### A table of maximum gap near the Fermi level and maximum atomic spin moment for point defects in crystals that contain indium

In this example we look at 8 point defects in crystals that contain indium. For each of them the table gives the maximum gap near the Fermi level and maximum atomic spin moment, all calculated with PBE using CP2K. The geometry of each crystal was taken from a previous relaxation, which used PBEsol as its method.

```json
[
  {"crystal": "GaInO3", "crystal structure": "R3c", "defect": "Cd-doped, cell of 40 atoms", "max. gap near the Fermi level (eV)": 1.5, "max. spin moment of an atom (μB)": 0.126},
  {"crystal": "Rb3InS3", "crystal structure": "C2/m", "defect": "Pb-doped, cell of 28 atoms", "max. gap near the Fermi level (eV)": 1.0, "max. spin moment of an atom (μB)": 0.244},
  {"crystal": "AlGaIn2O6", "crystal structure": "Cm", "defect": "Cd-doped, cell of 30 atoms", "max. gap near the Fermi level (eV)": 1.1, "max. spin moment of an atom (μB)": 0.330},
  {"crystal": "Sc2Al3InN6", "crystal structure": "P31m", "defect": "O-doped, cell of 36 atoms", "max. gap near the Fermi level (eV)": 1.8, "max. spin moment of an atom (μB)": 0.412},
  {"crystal": "Zn2Al3InO8", "crystal structure": "Cm", "defect": "N-doped, cell of 28 atoms", "max. gap near the Fermi level (eV)": 1.4, "max. spin moment of an atom (μB)": 0.698},
  {"crystal": "NbInSi2O8", "crystal structure": "I-4m2", "defect": "Si vacancy (site 2 of 2), cell of 35 atoms", "max. gap near the Fermi level (eV)": 2.5, "max. spin moment of an atom (μB)": 0.756},
  {"crystal": "Cs2LiInCl6", "crystal structure": "Fm-3m", "defect": "8.33% O", "max. gap near the Fermi level (eV)": 2.2, "max. spin moment of an atom (μB)": 0.943},
  {"crystal": "CsRbLiInCl6", "crystal structure": "F-43m", "defect": "Ti-doped, cell of 40 atoms", "max. gap near the Fermi level (eV)": 2.7, "max. spin moment of an atom (μB)": 1.045}
]
```

Reading down the column, we find that the maximum gap near the Fermi level is largest for Ti-doped CsRbLiInCl6, at 2.7 eV, and smallest for Pb-doped Rb3InS3, at 1.0 eV. There is a clear trend between the maximum atomic spin moment and the maximum gap near the Fermi level. On the whole, the crystals with a larger maximum atomic spin moment also show a larger maximum gap near the Fermi level. We should not expect the rule to hold for every pair. For Cd-doped AlGaIn2O6 and Cd-doped GaInO3, the maximum atomic spin moment values are 0.330 μB and 0.126 μB, so Cd-doped AlGaIn2O6 has the larger one, but the maximum gap near the Fermi level values are 1.1 eV and 1.5 eV, and the maximum gap near the Fermi level of Cd-doped AlGaIn2O6 is smaller. If we separate the crystals that contain aluminium from the others, we find a mean maximum gap near the Fermi level of 1.4 eV for these 3 and 2.0 eV for the remaining ones.